## Crystals that contain indium: density of states near the Fermi level and volume per atom

We calculated the density of states near the Fermi level and volume per atom of 17 crystals that contain indium with PBEsol, using SIESTA 5.4.2, and collected the results in the table below.

| crystal | DOS within 0.2 eV of the Fermi level (states/eV per atom) | volume per atom (Å³) |
|---|---|---|
| Ga2InSb2P (P3m1) | 0.09 | 28.114 |
| Ga2InSbN2 (Imm2) | 0.19 | 17.250 |
| In2AgAu2 (P-3m1) | 0.26 | 20.837 |
| InCu3 (Cu3Au type) | 0.28 | 13.809 |
| In4Au3 (I4/mmm) | 0.29 | 20.936 |
| InAgAu2 (Amm2) | 0.30 | 17.828 |
| In2Cu3Ag3 (Pm) | 0.30 | 15.911 |
| InAu2 (I4/mmm) | 0.33 | 18.818 |
| InAuSn (Cm) | 0.33 | 24.148 |
| InNi3N (Pm-3m) | 0.37 | 11.258 |
| In4Au (Ccce) | 0.38 | 24.584 |
| In5Te3S2 (I4/mmm) | 0.40 | 27.011 |
| InAu2PdSn4 (P2/m) | 0.42 | 23.450 |
| In3BP4 (Pmmm) | 0.45 | 19.092 |
| Al2In2Sb3As (Imm2) | 0.50 | 24.646 |
| InNi3PdBi (P3m1) | 0.68 | 14.985 |
| In2Co (P4/mmm) | 0.70 | 19.018 |

Looking at the density of states near the Fermi level, In2Co comes out on top with 0.70 states/eV per atom, and Ga2InSb2P comes last with 0.09 states/eV per atom. The volume per atom and the density of states near the Fermi level appear unrelated in this table, at least in any clear way. A good pair to compare is In3BP4 and In2Co. Their volumes per atom are close, at 19.092 Å³ and 19.018 Å³, while their densities of states near the Fermi level are well apart, at 0.45 states/eV per atom and 0.70 states/eV per atom.